### Results table: change in volume per atom, distance to the site's neighbours and substitution energy of cadmium-doped crystals

Calculated with SevenNet-0 in SevenNet, the change in volume per atom, distance to the site's neighbours and substitution energy of 8 cadmium-doped crystals are collected in the table below.

| crystal | crystal structure | defect | change in volume (%) | mean distance to neighbours (Å) | substitution energy (eV) |
|---|---|---|---|---|---|
| YAgO2 | P6_3/mmc | Cd-doped, +1.2% biaxial strain in the (0001) plane, cell of 32 atoms | 0.396 | 2.0571 | -0.576 |
| AlGa5N6 | P3m1 | Cd-doped, cell of 48 atoms | 1.619 | 2.1668 | 3.253 |
| TiZnO3 | R3c | Cd-doped, cell of 40 atoms | 1.506 | 2.3106 | 0.845 |
| Sc3GaN4 | Pmm2 | Cd-doped, cell of 32 atoms | 2.038 | 2.3203 | 1.622 |
| InCu3O2 | R-3m | Cd-doped, cell of 24 atoms | -0.051 | 2.3393 | 0.270 |
| AlGa2As3 | P6_3mc | Cd-doped, cell of 36 atoms | 1.315 | 2.6252 | 0.612 |
| GaAl3As4 | P-3m1 | Cd-doped, cell of 32 atoms | 1.760 | 2.8150 | 0.613 |
| Li3Bi | Fm-3m | Cd-doped, cell of 32 atoms | 3.043 | 3.0408 | 1.003 |

The highest substitution energy in the table belongs to Cd-doped AlGa5N6 (3.253 eV), the lowest to Cd-doped YAgO2 (-0.576 eV). Where substitution energy is higher, change in volume per atom is usually larger too. One exception: Cd-doped AlGa5N6 has the higher substitution energy (3.253 eV against 1.003 eV for Cd-doped Li3Bi), yet its change in volume per atom (1.619 %) is smaller than that of Cd-doped Li3Bi (3.043 %). Of the crystals in the table, 3 contain oxygen. Their mean substitution energy is 0.180 eV, compared with 1.421 eV for the remainder.

Each defect is neutral, and its energy is given for atoms exchanged with the pure elements.